Below are 12 point defects in crystals that contain iron. Their maximum atomic spin moment and distance to the site's neighbours come from PBEsol calculations run in the unnamed plane-wave code.

| crystal | crystal structure | defect | max. spin moment of an atom (μB) | mean distance to neighbours (Å) |
|---|---|---|---|---|
| FeCoB2 | I-4m2 | 25% Cu | 1.14 | 2.183 |
| FeSb2 | I4/mcm | Cr-doped, cell of 24 atoms | 1.91 | 2.784 |
| YFe3 | R-3m | 3.7% Co | 2.04 | 2.476 |
| Fe3Ni4 | R-3m | 8.33% Ga | 2.41 | 2.487 |
| FeCoNi | P3m1 | Pt-doped, cell of 27 atoms | 2.44 | 2.527 |
| FeIr4 | I4/m | Zn-doped, cell of 30 atoms | 2.44 | 2.699 |
| FeNi | Fmmm | 25% Cu | 2.59 | 2.486 |
| AlFeCo2 | Heusler | Si-doped, cell of 32 atoms | 2.75 | 2.388 |
| FeCo2Si | Heusler | Ru-doped, cell of 32 atoms | 2.75 | 2.463 |
| Fe4CoNiPt2 | Cm | 12.5% Ag | 2.77 | 2.639 |
| Fe3Ni8Pt | Pmmm | 6.25% Co | 2.90 | 2.474 |
| Fe4Ni7Pt5 | P-4m2 | 10% Ag | 3.07 | 2.596 |

In this table the distance to the site's neighbours and the maximum atomic spin moment show no clear relation. The distance to the site's neighbours is largest for Cr-doped FeSb2 (2.784 Å) and smallest for FeCoB2 with 25% Cu (2.183 Å).